### Volume per atom and estimated Vickers hardness of crystals of space group P3m1

This table lists the volume per atom and estimated Vickers hardness of 15 crystals of space group P3m1. The values were calculated with PBEsol in GPAW 26.7.0.

```
crystal     volume per atom (Å³)  estimated Vickers hardness (GPa)
InAlN2                      12.9                              10.9
Al2PN                       15.0                               8.3
Si2Ge2SnC                   19.5                               8.6
AlGaBAs3                    19.8                               7.4
Al3AsP2                     21.3                               6.5
Ga5BAs6                     21.5                               6.6
Al3SbAsP                    24.0                               5.5
AlInAsP                     24.0                               5.1
SiGe4Sn                     24.2                               6.0
AlIn2AsP2                   24.5                               5.1
GaInAs2                     25.5                               4.7
Ga2SbAs                     25.8                               5.0
In3AsP2                     26.2                               4.6
AlGa2Sb2As                  26.9                               4.7
In3SbP2                     28.1                               4.0
```

In most cases, a higher estimated Vickers hardness goes with a smaller volume per atom. The trend does not hold for SiGe4Sn and AlInAsP. SiGe4Sn has an estimated Vickers hardness of 6.0 GPa, while AlInAsP has 5.1 GPa. However, SiGe4Sn has a volume per atom of 24.2 Å³, which is larger than the 24.0 Å³ of AlInAsP. The 10 crystals that contain arsenic have a mean estimated Vickers hardness of 5.5 GPa. The other crystals have a mean estimated Vickers hardness of 7.6 GPa. The table spans values of the estimated Vickers hardness from 4.0 GPa to 10.9 GPa. The top value is found for InAlN2. The bottom value is found for In3SbP2.